Listed below are the band gap, density and mean nearest-neighbour distance of 11 crystals that contain oxygen, each computed at the PBE level with SIESTA.

| crystal | band gap (eV) | density (g/cm³) | mean nearest-neighbour distance (Å) |
|---|---|---|---|
| LiMnPO4 (Pnma) | 2.3 | 3.4 | 1.73 |
| MnWO4 (Cmmm) | 0.0 | 7.4 | 1.96 |
| NaO (P-62m) | 1.7 | 2.5 | 1.97 |
| RuO2 (Pa-3) | 0.0 | 7.6 | 2.00 |
| YCoO3 (Pnma) | 0.3 | 6.2 | 2.01 |
| Ti2O3 (R-3c) | 0.0 | 4.5 | 2.02 |
| LaTiO3 (I4/mcm) | 0.0 | 6.3 | 2.12 |
| BaMoO3 (cubic perovskite) | 0.0 | 6.9 | 2.20 |
| Y2O3 (P4_2/mcm) | 0.6 | 4.6 | 2.25 |
| LaO (zinc blende) | 0.0 | 5.6 | 2.46 |
| Ba3SiO (Pm-3m) | 0.0 | 4.8 | 2.93 |

The density ranged from 2.5 g/cm³ for NaO to 7.6 g/cm³ for RuO2. When the crystals were compared pairwise, the one with the larger band gap usually had the lower density. The trend was broken by YCoO3 and Ti2O3: although the band gap was larger for YCoO3 (0.3 eV) than for Ti2O3 (0.0 eV), the density of YCoO3 was higher, at 6.2 g/cm³ against 4.5 g/cm³.